## Table of crystals of the Cu3Au type with density of states near the Fermi level and elastic constant C12

Here we collect density of states near the Fermi level and elastic constant C12 of 6 crystals of the Cu3Au type, each value calculated with LDA using SIESTA.

```
crystal  DOS within 0.2 eV of the Fermi level (states/eV per atom)  C12 (GPa)
FeNi3                                                          0.8      222.4
ZnAu3                                                          0.3      170.7
Au3Sn                                                          0.3      137.9
HfZn3                                                          0.6      113.6
Zn3Sb                                                          0.3       90.5
Mg3Bi                                                          0.4       39.7
```

The elastic constant C12 is highest for FeNi3 (222.4 GPa) and lowest for Mg3Bi (39.7 GPa). In this table the elastic constant C12 and the density of states near the Fermi level show no clear relation.